Defect formation energy and maximum gap near the Fermi level of selected gallium interstitials in crystals that contain nitrogen

All values below are calculated results, not measurements: defect formation energy and maximum gap near the Fermi level of 7 gallium interstitials in crystals that contain nitrogen, obtained with PBE using Quantum ESPRESSO 7.5.

```
crystal	crystal structure	defect	defect formation energy (eV)	max. gap near the Fermi level (eV)
ScAlGa2N4	P-42m	Ga interstitial, cell of 33 atoms	5.5	0.82
AlGaIn2N4	Pm	Ga interstitial, cell of 33 atoms	4.9	0.83
AlGa5In2N8	Pm	Ga interstitial, cell of 33 atoms	6.4	0.91
GaN	wurtzite	Ga interstitial, cell of 37 atoms	9.2	0.95
Ga3AlN4	P3m1	Ga interstitial, cell of 33 atoms	9.1	1.02
GaAlN2	P3m1	Ga interstitial, cell of 49 atoms	8.7	1.18
Al5GaN6	Cm	Ga interstitial, cell of 37 atoms	9.6	1.19
```

Defect formation energy tends to follow maximum gap near the Fermi level: the entries with a larger maximum gap near the Fermi level mostly show a higher defect formation energy. Compare the Ga interstitial in GaAlN2 with the Ga interstitial in GaN: maximum gap near the Fermi level 1.18 eV against 0.95 eV, so the Ga interstitial in GaAlN2 has the larger maximum gap near the Fermi level. Its defect formation energy, 8.7 eV, is still lower than the 9.2 eV of the Ga interstitial in GaN. The maximum gap near the Fermi level of the Ga interstitial in Al5GaN6 is the largest in the set (1.19 eV), and that of the Ga interstitial in ScAlGa2N4 is the smallest (0.82 eV). The energies are for neutral defects, and atoms added or removed are exchanged with the pure elements.